Unnamed-code calculations with PBEsol supplied the density of states near the Fermi level, distance to the site's neighbours and change in volume per atom of the 14 point defects in crystals that contain hafnium tabulated below.

| crystal | crystal structure | defect | DOS within 0.4 eV of the Fermi level (states/eV per atom) | mean distance to neighbours (Å) | change in volume (%) |
|---|---|---|---|---|---|
| Hf2TiC3 | Cmmm | V-doped, cell of 24 atoms | 0.201 | 2.21 | −0.8 |
| HfTi3N4 | C2/m | 6.25% O | 0.398 | 2.24 | 0.2 |
| HfTiCN | R-3m | 12.5% B | 0.315 | 2.24 | 0.7 |
| HfTi4N5 | R-3m | Na-doped, cell of 40 atoms | 0.366 | 2.25 | −0.4 |
| Hf2CO | R-3m | Ta-doped, cell of 28 atoms | 0.284 | 2.27 | −0.6 |
| HfN | rock salt | 12.5% Cd | 0.279 | 2.33 | 1.9 |
| Hf2TiNbC4 | C2/m | Cl-doped, cell of 32 atoms | 0.269 | 2.48 | 2.8 |
| Zr3HfN4 | Imm2 | 25% Cl | 0.395 | 2.52 | 11.7 |
| HfTa4Nb2C7 | R3m | 14.3% P | 0.381 | 2.61 | 6.3 |
| HfSi2 | Cmcm | 2.78% Ga | 0.229 | 2.72 | 0.2 |
| Hf2Cu | I4/mmm | Pt-doped, −0.8% biaxial strain in the (001) plane, cell of 27 atoms | 0.559 | 2.91 | 0.5 |
| ZrHf5 | P-6m2 | Ta-doped, cell of 24 atoms | 0.966 | 3.11 | −0.8 |
| Hf2Ge | I4/mcm | Ti-doped, cell of 24 atoms | 0.465 | 3.16 | −0.9 |
| HfW2 | cubic Laves | Na-doped, cell of 24 atoms | 0.616 | 3.17 | 0.1 |

Of the crystals listed, Zr3HfN4 with 25% Cl has the largest change in volume per atom, 11.7 %, and Ti-doped Hf2Ge the smallest, −0.9 %. In this set, the change in volume per atom does not follow the density of states near the Fermi level in any recognizable way. Similar density of states near the Fermi level does not imply similar change in volume per atom: HfTi3N4 with 6.25% O (0.398 states/eV per atom, 0.2 %) and Zr3HfN4 with 25% Cl (0.395 states/eV per atom, 11.7 %) show this.